**Electron affinity, minimum direct gap and ionisation energy of films that contain indium**

For 10 films that contain indium, the electron affinity, minimum direct gap and ionisation energy shown below come from calculations with PBEsol, run in CP2K 2026.2. The structures themselves come from an earlier relaxation with r2SCAN.

| crystal | crystal structure | film | electron affinity (eV) | minimum direct gap (eV) | ionisation energy (eV) |
|---|---|---|---|---|---|
| MgHfIn2O6(11-20) | P-3m1 | 3.5 Å | 4.20 | 2.072 | 6.273 |
| GaInAs2(11-20) | P3m1 | 4.1 Å | 3.72 | 1.760 | 5.472 |
| InGaZnO4(11-20) | R3m | 6.6 Å | 4.83 | 1.625 | 6.355 |
| In2O3(0001) | R-3c | 7.3 Å | 5.09 | 1.532 | 6.622 |
| AlGa2In2P5(010) | Cm | 7.9 Å | 4.12 | 1.493 | 5.398 |
| Sc4InN5(010) | Immm | 4.5 Å | 3.00 | 1.003 | 3.971 |
| Al2InSb3(100) | I-4m2 | 11.1 Å | 4.23 | 0.846 | 4.693 |
| In3P2N(11-20) | P3m1 | 5.9 Å | 4.61 | 0.707 | 5.124 |
| Ga2In3As3P2(11-20) | R3m | 6.2 Å | 4.60 | 0.669 | 5.037 |
| Al2In3As3P2(11-20) | R3m | 6.2 Å | 4.82 | 0.633 | 5.389 |

Where the minimum direct gap is larger, the ionisation energy is mostly higher too. The tendency has exceptions, among them Sc4InN5(010) and Al2In3As3P2(11-20). Although the minimum direct gap of Sc4InN5(010) is larger, at 1.003 eV against 0.633 eV, its ionisation energy is lower: 3.971 eV against 5.389 eV.

MgHfIn2O6(11-20) tops the list for minimum direct gap with 2.072 eV, while Al2In3As3P2(11-20) comes last with 0.633 eV. The 3 crystals that contain oxygen have a mean minimum direct gap of 1.743 eV, the others one of 1.016 eV.